Listed below are 11 crystals of three elements with their formation energy and mean nearest-neighbour distance, as obtained from PBE calculations in VASP. No calculation is required for the mean atomic mass, which is fixed by the formula.

```
crystal            mean atomic mass (u)  formation energy (eV/atom)  mean nearest-neighbour distance (Å)
TiGeC2 (P6_3mc)                    36.1                       0.161                                 2.01
Ta2CuPt (P4/mmm)                  155.1                      -0.112                                 2.76
TaNb3P4 (P3m1)                     72.9                      -0.185                                 2.42
Co2NiS4 (C2/m)                     43.5                      -0.373                                 2.25
LiGaTe2 (R-3m)                     83.0                      -0.441                                 2.90
NiIrSi2 (Pmm2)                     76.8                      -0.496                                 2.38
NiPt3Si4 (Pmc2_1)                  94.5                      -0.626                                 2.39
NiCu2O4 (Imma)                     35.7                      -0.639                                 1.93
TaNbB4 (Immm)                      52.8                      -0.694                                 2.01
Al2RhRu (P4/mmm)                   64.5                      -0.887                                 2.60
MgCuO2 (Pm)                        30.0                      -1.479                                 1.95
```

The largest mean nearest-neighbour distance in the table is found for LiGaTe2 (2.90 Å), the smallest for NiCu2O4 (1.93 Å). In general, a larger mean nearest-neighbour distance goes with a higher mean atomic mass in this table, although the relation does not hold for every pair. One deviation is found for Al2RhRu and NiIrSi2. The mean nearest-neighbour distance is 2.60 Å for Al2RhRu and 2.38 Å for NiIrSi2, while the mean atomic mass is 64.5 u and 76.8 u, so the mean atomic mass of Al2RhRu is lower despite its larger mean nearest-neighbour distance.